This table gives energy above the bulk, mean nearest-neighbour distance, electron affinity and effective electron mass for 8 sheets that contain selenium, all values calculated with r2SCAN+D3(BJ) in GPAW.

| crystal | form | energy above the bulk (J/m²) | mean nearest-neighbour distance (Å) | electron affinity (eV) | electron mass (mₑ) |
|---|---|---|---|---|---|
| BiSbTeSe2 | 2 layers | 0.330 | 2.8972 | 4.7 | 0.11 |
| Hf3Se5S | single layer | 0.325 | 2.6117 | 4.9 | 0.38 |
| Bi2Se3 | single layer | 0.308 | 2.8944 | 5.0 | 0.13 |
| GeSn2Se6 | single layer | 0.296 | 2.6259 | 5.5 | 0.33 |
| SnSeS | 3 layers | 0.296 | 2.6250 | 5.2 | 0.35 |
| GaSe | 3 layers | 0.260 | 2.4455 | 3.7 | 0.36 |
| In2TeSe | single layer | 0.251 | 2.7354 | 4.1 | 0.19 |
| AlSe | 4 layers | 0.239 | 2.4520 | 3.5 | 0.39 |

A larger effective electron mass tends to go with a smaller mean nearest-neighbour distance. The tendency does not hold for Hf3Se5S and GaSe: the effective electron mass of Hf3Se5S is larger (0.38 mₑ against 0.36 mₑ), while its mean nearest-neighbour distance is larger (2.6117 Å against 2.4455 Å). Of the crystals listed, BiSbTeSe2 has the largest mean nearest-neighbour distance (2.8972 Å) and GaSe the smallest mean nearest-neighbour distance (2.4455 Å).